**Computed Poisson's ratio, density and elastic constant C13 across crystals that contain nickel**

The table below lists the Poisson's ratio, density and elastic constant C13 of 8 crystals that contain nickel. I calculate all values with rVV10 in the unnamed code.

\begin{tabular}{lrrrr}
\hline
crystal & structure & Poisson's ratio & density (g/cm³) & C13 (GPa) \\
\hline
NiCl2 & R-3m & 0.28 & 3.571 & 12.40 \\
NiSe2 & P6\_3mc & 0.36 & 6.141 & 29.78 \\
NiPtO4 & P-3m1 & 0.26 & 7.926 & 31.52 \\
NiO2 & P6\_3mc & 0.26 & 5.001 & 25.71 \\
NiS2 & P6\_3mc & 0.32 & 4.048 & 26.97 \\
NiIClO8 & R3 & 0.22 & 3.713 & 12.32 \\
NiO2 & CdI2 type & 0.26 & 5.025 & 25.47 \\
NiH2O2 & P-3m1 & 0.25 & 3.900 & 29.52 \\
\hline
\end{tabular}

As a rule, though not a strict one, a crystal with a higher elastic constant C13 also has a higher density. Against this tendency, NiH2O2 has a higher elastic constant C13 than NiO2 (CdI2 type) (29.52 GPa against 25.47 GPa) and yet a lower density (3.900 g/cm³ against 5.025 g/cm³). Take NiO2 (P6_3mc) 25.71 GPa, NiS2 26.97 GPa, NiSe2 29.78 GPa: one element moves down its group, and each step raises the elastic constant C13.